# Calculated electron affinity, ionisation energy and minimum direct gap across films with (0001) faces that contain oxygen

Using HSE06@PBE in GPAW, we calculated the electron affinity, ionisation energy and minimum direct gap of 11 films with (0001) faces that contain oxygen, and the results are listed below. Structure relaxation was done separately, with r2SCAN, ahead of the calculations reported here.

```
crystal,crystal structure,film,electron affinity (eV),ionisation energy (eV),minimum direct gap (eV)
LaOF(0001),R-3m,6.7 Å,0.90,6.70,6.20
Ga2O3(0001),R-3c,4.5 Å,3.32,7.33,4.04
La2O3(0001),P-3m1,12.1 Å,1.03,6.62,5.77
ZnSnO3(0001),R-3,14.0 Å,4.54,8.17,3.64
In2O3(0001),R-3c,7.4 Å,4.67,7.63,2.96
SiO2(0001),P3_221,9.1 Å,4.01,9.74,5.79
LuOF(0001),R-3m,12.4 Å,1.72,7.86,6.55
LuInO3(0001),R-3,9.8 Å,1.44,5.12,3.80
MgSiO3(0001),R-3,13.7 Å,0.88,6.29,5.54
GeO2(0001),P3_221,9.5 Å,4.06,9.55,5.54
SnO2(0001),P3_221,12.5 Å,5.43,8.63,3.23
```

The table spans electron affinity values from 0.88 eV for MgSiO3(0001) up to 5.43 eV for SnO2(0001). In most cases, the crystals with a larger electron affinity also show a higher ionisation energy. Exceptions exist. For In2O3(0001), the electron affinity is 4.67 eV and the ionisation energy 7.63 eV, for SiO2(0001) they are 4.01 eV and 9.74 eV, so the electron affinity of In2O3(0001) is larger while its ionisation energy is lower.